### Computed density and volume per atom of selected elemental crystals

We calculated the density and volume per atom of 19 elemental crystals with revPBE+D3(BJ), using the unnamed plane-wave code. The results are summarized in the table.

| crystal | structure | density (g/cm³) | volume per atom (Å³) |
|---|---|---|---|
| Ru | hcp | 12.64 | 13.3 |
| Rh | fcc | 12.71 | 13.4 |
| Ir | fcc | 22.82 | 14.0 |
| Tc | fcc | 11.51 | 14.0 |
| Pd | fcc | 12.26 | 14.4 |
| Re | hcp | 21.27 | 14.5 |
| Al | fcc | 2.90 | 15.4 |
| Nb | bcc | 9.03 | 17.1 |
| Se | bcc | 6.89 | 19.0 |
| As | Pm-3m | 6.53 | 19.1 |
| Si | diamond | 2.38 | 19.6 |
| Si | Im-3m | 1.89 | 24.7 |
| Sb | bcc | 7.93 | 25.5 |
| In | I4/mmm | 7.42 | 25.7 |
| In | hcp | 7.40 | 25.8 |
| Sn | I4_1/amd | 7.36 | 26.8 |
| Sn | diamond | 5.60 | 35.2 |
| K | bcc | 0.92 | 71.0 |
| Rb | bcc | 1.58 | 89.6 |

In most cases, a crystal whose density is higher has a smaller volume per atom. For Sb and Al, the relation is reversed. The density of Sb is higher (7.93 g/cm³ against 2.90 g/cm³), but its volume per atom is larger (25.5 Å³ against 15.4 Å³). The higher density of Sb comes from its heavier atoms: 122 u on average, against 27 u for Al. This outweighs the larger volume per atom of Sb, because density is mean atomic mass over volume per atom. Sn (I4_1/amd) and Si (diamond) also run against the tendency: Sn (I4_1/amd) has the higher density (7.36 g/cm³ against 2.38 g/cm³), yet its volume per atom is larger (26.8 Å³ against 19.6 Å³). Even with a larger volume per atom, Sn (I4_1/amd) ends up denser than Si (diamond). Its atoms average 119 u, while those of Si (diamond) average 28 u, and density is mean atomic mass over volume per atom. Among these crystals, Ir has the highest density (22.82 g/cm³) and K the lowest (0.92 g/cm³).